## Table: effective hole mass and band gap for crystals of three elements

The following table gives the effective hole mass and band gap of 13 crystals of three elements. Every value in it was calculated with GLLB-SC in GPAW. The geometries used here come from an earlier relaxation with PBE, which is a different method.

| crystal | hole mass (mₑ) | band gap (eV) |
|---|---|---|
| Si6Ge5Sn (Cm) | 0.1 | 0.531 |
| PtPb3S8 (R-3m) | 1.7 | 0.754 |
| Zn7HgSe8 (Pm) | 0.3 | 1.405 |
| Cd4SeS3 (P3m1) | 0.4 | 1.742 |
| Be3HgS4 (P3m1) | 0.8 | 2.003 |
| Ca3In2N4 (C2/c) | 0.7 | 2.079 |
| ZnGa2Se4 (I-4) | 0.4 | 2.402 |
| GaPSe4 (I-4) | 0.8 | 2.741 |
| Ca2PI (R-3m) | 0.8 | 3.402 |
| Hf3SnO8 (P4/mmm) | 0.9 | 3.614 |
| ZrTiO4 (P-42_1m) | 2.6 | 4.378 |
| MgZnO2 (R-3m) | 1.4 | 4.605 |
| CdCO3 (R-3c) | 1.8 | 4.939 |

- Of the crystals in the table, ZrTiO4 has the largest effective hole mass (2.6 mₑ) and Si6Ge5Sn the smallest (0.1 mₑ).
- As a rough rule, the larger the band gap, the larger the effective hole mass, with some exceptions.
- Compare ZnGa2Se4 and PtPb3S8. The band gap is 2.402 eV for ZnGa2Se4 and 0.754 eV for PtPb3S8, the effective hole mass 0.4 mₑ and 1.7 mₑ. Here the crystal with the larger band gap has the smaller effective hole mass, contrary to the trend.
- Splitting the table into the 4 crystals that contain oxygen and the rest, I find mean values of effective hole mass of 1.7 mₑ and 0.7 mₑ.